Using VASP with PBE+rVV10L, we computed the volume per atom, density and lattice parameter c for a set of 6 crystals of space group P4/mmm that contain carbon, listed in the table that follows.

```
crystal	volume per atom (Å³)	density (g/cm³)	c (Å)
TiNbC2	10.80	6.333	4.415
TiNbCN	10.56	6.559	4.379
NbVC2	10.32	6.751	4.336
ZrNbC2	12.10	7.140	4.582
HfNbC2	11.87	10.330	4.555
HfNbCN	11.53	10.706	4.557
```

ZrNbC2 stands out with the largest lattice parameter c in the table (4.582 Å), and NbVC2 has the smallest lattice parameter c (4.336 Å). There is a general tendency for a larger volume per atom to come with a larger lattice parameter c, with some exceptions. An exception to this trend shows up with HfNbCN and HfNbC2. Although HfNbCN has the larger lattice parameter c of the two (4.557 Å against 4.555 Å), its volume per atom is smaller, at 11.53 Å³ against 11.87 Å³. Moving down a group does not change the lattice parameter c in one direction here: TiNbC2 4.415 Å, ZrNbC2 4.582 Å, HfNbC2 4.555 Å.